# Point defects in crystals that contain tellurium and their defect formation energy and maximum gap near the Fermi level

Below are defect formation energy and maximum gap near the Fermi level of 13 point defects in crystals that contain tellurium, calculated with r2SCAN+D3(BJ) using GPAW.

```
crystal,crystal structure,defect,defect formation energy (eV),max. gap near the Fermi level (eV)
Ga2TeSe,P6_3mc,"Te vacancy, cell of 31 atoms",2.64,0.231
In2TeSe,P3m1,"In vacancy (site 3 of 4), cell of 31 atoms",2.37,0.497
Sb2Te3,R-3m,"Te interstitial, cell of 36 atoms",2.17,0.269
Bi3SbTe4Se2,R3m,"Se vacancy (site 1 of 2), cell of 29 atoms",1.80,0.291
BiSbTeSe2,R3m,"Te-on-Bi antisite, cell of 35 atoms",1.75,0.684
BiSb3Te6,R3m,"Te vacancy (site 2 of 6), cell of 29 atoms",1.74,0.302
GaGeTe,R-3m,"Te-on-Ge antisite, cell of 24 atoms",1.73,0.262
Sb4Te5Se,C2/m,"Te vacancy (site 1 of 3), cell of 29 atoms",1.49,0.325
Mo4Te3S5,Cm,"Te-on-S antisite (site 5 of 5), cell of 24 atoms",1.11,0.811
Sb6Te8Se,Cm,"Se-on-Sb antisite (site 2 of 4), cell of 30 atoms",1.02,0.247
WTeSe,P6_3mc,"Te-on-Se antisite, cell of 24 atoms",0.75,0.909
Sb2Te2Se,Cm,"Te-on-Se antisite (6-fold site), cell of 30 atoms",0.37,0.285
Mo2TeSe2S,P3m1,"F interstitial, cell of 25 atoms",-0.31,0.295
```

At the top of the range in maximum gap near the Fermi level stands the Te-on-Se antisite in WTeSe with 0.909 eV. At the bottom stands the Te vacancy in Ga2TeSe with 0.231 eV. Sorting the table by maximum gap near the Fermi level leaves the defect formation energy without any clear pattern. The maximum gap near the Fermi level barely separates the Se vacancy in Bi3SbTe4Se2 (0.291 eV) from the F interstitial in Mo2TeSe2S (0.295 eV), whereas the defect formation energy does: 1.80 eV against -0.31 eV.

The defects are neutral, and their energies are for atoms exchanged with the pure elements.